For 7 crystals of four elements, the mean nearest-neighbour distance, density and minimum direct gap given below were obtained from PBEsol calculations carried out in GPAW 26.7.0.

```
crystal              mean nearest-neighbour distance (Å)  density (g/cm³)  minimum direct gap (eV)
SiGe5Sn3C9 (P31m)                                  1.984              6.0                    1.801
NaZr2BiO6 (P4/mmm)                                 2.203              6.2                    2.405
GaInAg2S4 (I-42m)                                  2.382              4.9                    0.285
CaMnAsF (P4/nmm)                                   2.390              4.8                    0.283
Na2In2GeS6 (Cc)                                    2.405              3.2                    2.237
AlInAg2Te4 (I-4)                                   2.683              5.8                    0.579
Cs2ScAgCl6 (P4/mmm)                                2.706              3.8                    2.283
```

Density and mean nearest-neighbour distance are negatively correlated in this set: crystals whose density is higher mostly have a smaller mean nearest-neighbour distance. This does not apply to every pair. AlInAg2Te4 has a higher density than CaMnAsF (5.8 g/cm³ and 4.8 g/cm³) and nevertheless a larger mean nearest-neighbour distance (2.683 Å and 2.390 Å). Cs2ScAgCl6 and SiGe5Sn3C9 mark the two ends of the mean nearest-neighbour distance range, at 2.706 Å and 1.984 Å respectively.